This page collects the calculated defect formation energy and maximum gap near the Fermi level of 12 phosphorus vacancies, obtained with PBEsol in Quantum ESPRESSO 7.5.

```
crystal	crystal structure	defect	defect formation energy (eV)	max. gap near the Fermi level (eV)
Al2Ga3InP6	Pmm2	P vacancy (site 6 of 6), cell of 23 atoms	3.4	0.35
AsP	–	P vacancy (site 2 of 3), sheet, cell of 35 atoms	1.0	0.55
AlGa2In2P5	Cm	P vacancy (next to 1 Al, 2 Ga and 1 In), cell of 29 atoms	3.2	0.55
MnP2O6	P-31m	P vacancy, cell of 26 atoms	7.7	0.58
GaInP2	R3m	P vacancy (next to 3 Ga and 1 In), cell of 27 atoms	3.1	0.63
Al3GaAsP3	Cm	P vacancy (next to 2 Al and 2 Ga), −1% biaxial strain in the (001) plane, cell of 31 atoms	3.6	0.63
Li8P2BrCl	P2/m	P vacancy (site 2 of 2), cell of 23 atoms	3.4	0.64
AlInAsP	Pmm2	P vacancy, cell of 31 atoms	3.2	0.65
Al3Ga2InP6	Cm	P vacancy (site 1 of 6), cell of 35 atoms	2.7	0.74
AlGaInP3	Imm2	P vacancy (next to 2 Al and 2 Ga), cell of 29 atoms	3.8	0.79
GaAlP2	R3m	P vacancy (next to 3 Ga and 1 P), cell of 27 atoms	2.4	0.84
NbPO5	P4/nmm	P vacancy, cell of 27 atoms	16.0	1.93
```

In this table, maximum gap near the Fermi level and defect formation energy show no clear relation. The energies given are for neutral defects whose atoms are exchanged with the pure elements.